### Computed maximum gap near the Fermi level and maximum atomic spin moment, point defects in crystals that contain sulfur

Here we list 11 point defects in crystals that contain sulfur together with their maximum gap near the Fermi level and maximum atomic spin moment. The values are results of PBEsol calculations that we run in GPAW 26.7.0.

| crystal | crystal structure | defect | max. gap near the Fermi level (eV) | max. spin moment of an atom (μB) |
|---|---|---|---|---|
| Cr2CdS4 | spinel | 12.5% Co | 0.4 | 2.72 |
| Cs4Au6S5 | P31m | Cs vacancy (13-fold site), cell of 29 atoms | 2.3 | 0.10 |
| Rb2GeS3 | C2/m | 16.7% Br | 1.0 | 0.16 |
| TiP2S6 | Fdd2 | P-on-S antisite (site 2 of 3), cell of 36 atoms | 0.6 | 0.24 |
| MgZn3S4 | Pm | As-doped, cell of 32 atoms | 1.8 | 0.23 |
| NaCrS2 | R-3m | Cr vacancy, cell of 27 atoms | 0.5 | 2.45 |
| Mn2SeS | R-3m | Se vacancy, cell of 27 atoms | 0.5 | 3.88 |
| Na2Zn2S3 | P2_1/c | Pb-doped, cell of 28 atoms | 1.9 | 0.18 |
| Sr2SnS4 | Ama2 | 12.5% Cl | 1.0 | 0.18 |
| Rb4MoS4 | P-43m | Rb vacancy, cell of 35 atoms | 1.7 | 1.20 |
| LiAlS2 | P3m1 | Al vacancy, cell of 35 atoms | 1.4 | 0.27 |

In most cases, a larger maximum atomic spin moment goes together with a smaller maximum gap near the Fermi level. The tendency does not hold for As-doped MgZn3S4 and Rb2GeS3 with 16.7% Br. With 0.23 μB against 0.16 μB, As-doped MgZn3S4 has the larger maximum atomic spin moment, yet its maximum gap near the Fermi level (1.8 eV) is larger than that of Rb2GeS3 with 16.7% Br (1.0 eV). At the top of the range for maximum gap near the Fermi level stands the Cs vacancy in Cs4Au6S5 with 2.3 eV. At the bottom stands Cr2CdS4 with 12.5% Co with 0.4 eV.